## Table of distance to the site's neighbours, substitution energy and change in volume per atom for titanium-doped crystals

Scope: 6 titanium-doped crystals. Quantities: distance to the site's neighbours, substitution energy and change in volume per atom. Method: LDA, run in CP2K.

```json
[
  {"crystal": "CaF2", "crystal structure": "fluorite", "defect": "Ti-doped, cell of 48 atoms", "mean distance to neighbours (Å)": 2.232, "substitution energy (eV)": 4.04, "change in volume (%)": -1.2},
  {"crystal": "CdGeP2", "crystal structure": "I-42d", "defect": "Ti-doped, cell of 32 atoms", "mean distance to neighbours (Å)": 2.406, "substitution energy (eV)": -0.04, "change in volume (%)": -0.6},
  {"crystal": "Sn2SeS3", "crystal structure": "P3m1", "defect": "Ti-doped, +1% biaxial strain in the (0001) plane, cell of 24 atoms", "mean distance to neighbours (Å)": 2.478, "substitution energy (eV)": -2.14, "change in volume (%)": -1.5},
  {"crystal": "BiIO", "crystal structure": "P4/nmm", "defect": "Ti-doped, cell of 24 atoms", "mean distance to neighbours (Å)": 1.972, "substitution energy (eV)": -2.72, "change in volume (%)": -2.3},
  {"crystal": "SnO2", "crystal structure": "I4_1/amd", "defect": "Ti-doped, cell of 30 atoms", "mean distance to neighbours (Å)": 1.960, "substitution energy (eV)": -4.63, "change in volume (%)": -1.5},
  {"crystal": "GeSn3O8", "crystal structure": "P2", "defect": "Ti-doped, cell of 24 atoms", "mean distance to neighbours (Å)": 1.949, "substitution energy (eV)": -4.68, "change in volume (%)": -1.8}
]
```

- The extremes of distance to the site's neighbours are 2.478 Å for Ti-doped Sn2SeS3 and 1.949 Å for Ti-doped GeSn3O8.
- Sorting by distance to the site's neighbours shows a tendency: a larger distance to the site's neighbours is usually paired with a higher substitution energy.
- The tendency does not hold for Ti-doped Sn2SeS3 and Ti-doped CaF2. Although Ti-doped Sn2SeS3 has the larger distance to the site's neighbours, 2.478 Å against 2.232 Å, its substitution energy of -2.14 eV is lower than the 4.04 eV of Ti-doped CaF2.
- Averaged over the 3 crystals that contain oxygen, the distance to the site's neighbours is 1.960 Å. Over the remaining crystals it is 2.372 Å.

Defect energies are for neutral defects, with atoms exchanged with the pure elements.